Using Quantum ESPRESSO with PBE, the volume per atom and band gap of 15 crystals that contain zinc were calculated, and they are listed in the following table. Band gaps calculated with PBE are usually smaller than measured ones.

| crystal | structure | volume per atom (Å³) | band gap (eV) |
|---|---|---|---|
| ZnCd3Te4 | P-43m | 34.6 | 0.7 |
| ZnCd3TeSe3 | R3m | 29.7 | 0.5 |
| Mg2ZnCdAgAu | P3m1 | 18.8 | 0.0 |
| ZnPd2Bi | Heusler | 18.1 | 0.0 |
| ZnAg | CsCl type | 16.1 | 0.0 |
| Zn2AgAu | Heusler | 16.0 | 0.0 |
| ZnIn6SnN8 | P3m1 | 15.4 | 0.0 |
| Ti2ZnN2 | P4mm | 15.1 | 0.0 |
| ZnCdO2 | P3m1 | 14.5 | 0.0 |
| TiVZn6 | P4/mmm | 14.5 | 0.0 |
| Zn3Cd2O5 | R3m | 14.0 | 0.0 |
| Zn3GeO4 | Cm | 13.4 | 0.0 |
| Mg2ZnHgO4 | P4mm | 11.8 | 0.0 |
| ScZn2Ga3O8 | R-3m | 11.1 | 2.4 |
| ZnFe3C | Pm-3m | 10.7 | 0.0 |

Among these crystals, the volume per atom is largest for ZnCd3Te4 (34.6 Å³) and smallest for ZnFe3C (10.7 Å³). The band gap does not follow the volume per atom in any clear way for these crystals. The 5 crystals that contain cadmium have a mean volume per atom of 22.3 Å³, while the others have one of 14.2 Å³.